This memo covers 6 crystals that contain nitrogen. Their minimum direct gap, density, phonon-limited electron mobility at 300 K and mean nearest-neighbour distance were calculated with VASP using r2SCAN, and the results are tabulated below. Mobilities combine HSE06 bands (VASP) with GGA electron–phonon couplings (Quantum ESPRESSO).

<table>
<tr><th>crystal</th><th>minimum direct gap (eV)</th><th>density (g/cm³)</th><th>electron mobility at 300 K (cm²/(V s))</th><th>mean nearest-neighbour distance (Å)</th></tr>
<tr><td>Sc3GaN4 (Cmmm)</td><td>0.905</td><td>4.913</td><td>450</td><td>2.1982</td></tr>
<tr><td>Sc3GaN4 (R-3m)</td><td>1.955</td><td>4.941</td><td>448</td><td>2.2113</td></tr>
<tr><td>CaHfN2 (R-3m)</td><td>1.693</td><td>7.894</td><td>328</td><td>2.2931</td></tr>
<tr><td>MgZrN2 (R-3m)</td><td>2.480</td><td>5.207</td><td>278</td><td>2.2384</td></tr>
<tr><td>AlBN2 (Pmn2_1)</td><td>5.170</td><td>3.407</td><td>174</td><td>1.6361</td></tr>
<tr><td>Mg3SbN (Pm-3m)</td><td>1.323</td><td>4.240</td><td>425</td><td>2.3496</td></tr>
</table>

At the top of the range for phonon-limited electron mobility at 300 K is Sc3GaN4 (Cmmm), with 450 cm²/(V s). At the bottom is AlBN2, with 174 cm²/(V s). On the whole, crystals with a higher phonon-limited electron mobility at 300 K have a smaller minimum direct gap. Sc3GaN4 (R-3m) and CaHfN2 are an exception: the phonon-limited electron mobility at 300 K of Sc3GaN4 (R-3m) is higher (448 cm²/(V s) against 328 cm²/(V s)), but its minimum direct gap of 1.955 eV is larger than that of CaHfN2 (1.693 eV).